**Films that contain indium: minimum direct gap and ionisation energy**

The table below gives the minimum direct gap and ionisation energy of 7 films that contain indium, calculated with r2SCAN+D4 in the unnamed code. Structural relaxation was carried out separately, with PBEsol, before the present calculations were run.

```
crystal	crystal structure	film	minimum direct gap (eV)	ionisation energy (eV)
InF3(11-20)	R-3c	10.8 Å	3.75	10.1
In2PN(110)	Pmc2_1	6.6 Å	1.29	5.5
GaIn3N4(11-20)	R3m	8.6 Å	0.71	5.3
In2AsP(11-20)	R3m	10.6 Å	1.25	5.2
AlIn4Sb2P3(010)	R3m	6.4 Å	0.72	5.2
GaInSb2(11-20)	R3m	11.2 Å	0.77	4.7
GaIn2Sb2As(010)	Imm2	13.3 Å	0.28	4.6
```

At 10.1 eV, the ionisation energy of InF3(11-20) exceeds that of every other entry, and at 4.6 eV, the ionisation energy of GaIn2Sb2As(010) is below all the rest. As a rule, though not without exceptions, the crystals with a higher ionisation energy are also those with a larger minimum direct gap.

One departure from the trend involves GaIn3N4(11-20) and GaInSb2(11-20). The ionisation energy is 5.3 eV for GaIn3N4(11-20) and 4.7 eV for GaInSb2(11-20), whereas the minimum direct gap is 0.71 eV and 0.77 eV respectively, so the minimum direct gap of GaIn3N4(11-20) is smaller despite its higher ionisation energy. Splitting the table, the 3 entries that contain antimony average 4.8 eV in ionisation energy, compared with 6.5 eV for the others.